We calculate net spin moments per atom for 20 crystals that contain copper with r2SCAN, running VASP 6.6.1, and list the results below. We take structures that were relaxed beforehand with PBE+U, not with the method of these calculations. Mean atomic mass needs no calculation. The formula fixes it.

```
crystal              mean atomic mass (u)  net moment per atom (μB)
MnCuO2F2 (P2_1/c)                   31.41                     0.667
LiFeCuO2 (Pnma)                     31.67                     0.000
Mn7Fe4CuO16 (C222)                  33.12                     0.714
VCu2OF4 (Cmcm)                      33.75                     0.125
Sr2VCu2F12 (P-1)                    34.19                     0.059
CrCu3F6 (I4/mmm)                    35.66                     0.000
LaV4Cu3O12 (C2/m)                   36.27                     0.060
Cr3CuAgO7 (Fmmm)                    36.62                     0.500
FeNiCu2O4 (P2/c)                    38.20                     0.750
FeNi2Cu3O6 (C2/m)                   38.32                     0.583
KNiCuO2 (Cmcm)                      38.67                     0.400
InNiCu2F7 (Imma)                    39.42                     0.000
NiCu7O8 (R-3m)                      39.47                     0.079
Sr3CrCuO6 (C2/c)                    43.13                     0.003
RbFeCu2O3 (Pnma)                    45.20                     0.714
Rb3MnCuO4 (Cmcm)                    48.76                     0.556
Cs4NiCu3F12 (Im-3m)                 50.45                     0.050
CrCuPbO4 (C2/m)                     55.25                     0.000
Cr2Cu3Ag8O10 (Cm)                   57.29                     0.390
MnTlCuO2 (Pnma)                     70.97                     0.002
```

Averaged over the 5 crystals that contain iron, the net spin moment per atom is 0.552 μB, against 0.193 μB for the rest. The net spin moment per atom and the mean atomic mass vary here without any clear connection.

Some of these crystals exist only on paper, and calculations like these do not show which of them can be made.